The table below lists the lattice parameter c and shear modulus of 12 crystals of space group Cc, as calculated with GFN1-xTB in tblite.

```
crystal    c (Å)  shear modulus (GPa)
In4AsP3     8.17                 22.6
Cu3I2Br     7.46                 15.5
In3AsP2     7.35                 21.1
Si2Ge3Sn    7.11                 34.0
AlGaInAs3   7.07                 21.9
Ga2InAsP2   7.02                 32.4
AlGaInP3    6.99                 34.4
Al2GaAs3    6.91                 28.5
Al3As2P     6.81                 31.8
Al2AsP      6.81                 33.6
Al3AsP2     6.80                 35.4
Si2PbN4     5.96                 63.8
```

The shear modulus is highest for Si2PbN4, at 63.8 GPa, and lowest for Cu3I2Br, at 15.5 GPa. The lattice parameter c and the shear modulus tend to move in opposite directions: where the lattice parameter c is larger, the shear modulus is usually lower. An exception is Si2Ge3Sn. Its lattice parameter c of 7.11 Å exceeds the 6.91 Å of Al2GaAs3, but its shear modulus, 34.0 GPa, is higher than that of Al2GaAs3, 28.5 GPa.